The elastic constant C12 and density of 9 crystals that contain arsenic were calculated with LDA in SIESTA and are gathered in the table that follows.

```
crystal,structure,C12 (GPa),density (g/cm³)
NbAs,I4_1md,158,8.161
YAlAs2,P4/mmm,67,5.141
Zn2AsBr,P3m1,60,4.911
InAs,zinc blende,49,5.689
Al2SbAs,R3m,40,4.074
GaInBiAs,R3m,37,6.607
In3As2P,I-4m2,31,5.403
CaAs2C,R-3m,27,2.981
YAs,rock salt,25,5.852
```

The elastic constant C12 and the density show no clear relation in this table. No crystal here exceeds NbAs in density, and none falls below CaAs2C, whose value of 2.981 g/cm³ compares with 8.161 g/cm³ for NbAs.